Entries: 9 crystals that contain carbon. Columns: mean nearest-neighbour distance, density, formation energy and density of states near the Fermi level, as calculated with PBEsol in GPAW.

\begin{tabular}{lrrrrr}
\hline
crystal & structure & mean nearest-neighbour distance (Å) & density (g/cm³) & formation energy (eV/atom) & DOS within 0.2 eV of the Fermi level (states/eV per atom) \\
\hline
Ba3Zr3Sn2C2 & P-4m2 & 2.611 & 6.33 & -0.014 & 0.6 \\
Nb2GaC & R3m & 2.325 & 7.87 & -0.629 & 0.4 \\
Ti4AlBiC2 & P-6m2 & 2.323 & 6.43 & -0.660 & 0.4 \\
Ti4AsC & I-4m2 & 2.166 & 4.76 & -0.265 & 0.9 \\
Ta4PtSnC4 & P3m1 & 2.136 & 11.59 & 0.140 & 0.6 \\
Ge3C & P-3m1 & 2.103 & 5.46 & 0.539 & 0.1 \\
TaAl2C2 & P6\_3/mmc & 2.084 & 7.03 & -0.202 & 0.2 \\
Si3C & Pmn2\_1 & 1.924 & 2.72 & 0.144 & 0.1 \\
CuAgB2C2 & P-3m1 & 1.906 & 6.22 & 0.309 & 0.2 \\
\hline
\end{tabular}

Ge3C has the highest formation energy (0.539 eV/atom), Ti4AlBiC2 the lowest (−0.660 eV/atom). Crystals with a larger mean nearest-neighbour distance mostly have a lower formation energy. Not every pair follows this. For Ba3Zr3Sn2C2 the mean nearest-neighbour distance is 2.611 Å, for Ti4AlBiC2 it is 2.323 Å, yet the formation energy of Ba3Zr3Sn2C2, at −0.014 eV/atom, is higher than the −0.660 eV/atom of Ti4AlBiC2. Ge3C and TaAl2C2 have nearly the same mean nearest-neighbour distance (2.103 Å and 2.084 Å), but their formation energy differs clearly: 0.539 eV/atom against −0.202 eV/atom. Calculations like these leave open whether each crystal can be made. A few have never existed outside of paper.